**Table of density, lattice parameter b and volume per atom for crystals of space group Pm that contain tellurium**

For 9 crystals of space group Pm that contain tellurium, the density, lattice parameter b and volume per atom listed here were obtained from calculations with PBE, carried out in GPAW. The mean atomic mass is not a result of the calculations. It follows directly from the chemical formula.

| crystal | density (g/cm³) | mean atomic mass (u) | b (Å) | volume per atom (Å³) |
|---|---|---|---|---|
| Zn8TeSe2S5 | 4.6 | 61 | 3.966 | 22.01 |
| Ge2TeS | 4.9 | 76 | 4.007 | 25.97 |
| Zn3PbTeSe2S | 5.4 | 90 | 4.063 | 27.62 |
| Al4Te2SeS | 3.4 | 59 | 3.978 | 29.19 |
| Ga4Te2SeS | 4.5 | 81 | 4.022 | 29.44 |
| Cd5HgTe2SeS3 | 5.6 | 99 | 4.390 | 29.72 |
| MgCd5Te3S3 | 4.9 | 89 | 4.406 | 29.97 |
| BiSb3Te4Se2 | 6.2 | 124 | 4.265 | 33.31 |
| Cd3HgTe4 | 6.0 | 131 | 4.674 | 36.11 |

The lattice parameter b ranges from 3.966 Å for Zn8TeSe2S5 to 4.674 Å for Cd3HgTe4. As a rule, the volume per atom and the lattice parameter b rise together in this table, although individual crystals may depart from this. An exception is found in Al4Te2SeS and Ge2TeS. The volume per atom of Al4Te2SeS is larger (29.19 Å³ against 25.97 Å³), but its lattice parameter b, at 3.978 Å, is smaller than that of Ge2TeS, at 4.007 Å. Averaged over the 3 crystals that contain cadmium, the lattice parameter b amounts to 4.490 Å. For the others, the average is 4.050 Å.